# Calculated density of states near the Fermi level, change in volume per atom and distance to the site's neighbours of point defects in crystals that contain tungsten

For 6 point defects in crystals that contain tungsten, the density of states near the Fermi level, change in volume per atom and distance to the site's neighbours were calculated in SIESTA 5.4.2 at the PBEsol level and are listed below.

| crystal | crystal structure | defect | DOS within 0.4 eV of the Fermi level (states/eV per atom) | change in volume (%) | mean distance to neighbours (Å) |
|---|---|---|---|---|---|
| W4MoN5 | Amm2 | 10% S | 0.5 | 7.545 | 2.511 |
| W5Mo | Cmmm | 20% Ta | 0.5 | 1.566 | 2.773 |
| WN | WC type | 12.5% B | 0.4 | 0.934 | 2.198 |
| W | bcc | 12.5% La | 0.6 | 6.573 | 2.797 |
| W2Mo3N5 | P-6m2 | 6.67% P | 0.5 | 3.290 | 2.372 |
| HfNbWC3 | P3m1 | 16.7% N | 0.3 | -0.306 | 2.272 |

Of all entries, W with 12.5% La has the highest density of states near the Fermi level at 0.6 states/eV per atom, while HfNbWC3 with 16.7% N has the lowest at 0.3 states/eV per atom. Crystals with a higher density of states near the Fermi level mostly have a larger distance to the site's neighbours as well, though not in every case. One exception: WN with 12.5% B has the higher density of states near the Fermi level (0.4 states/eV per atom against 0.3 states/eV per atom for HfNbWC3 with 16.7% N), yet its distance to the site's neighbours (2.198 Å) is smaller than that of HfNbWC3 with 16.7% N (2.272 Å).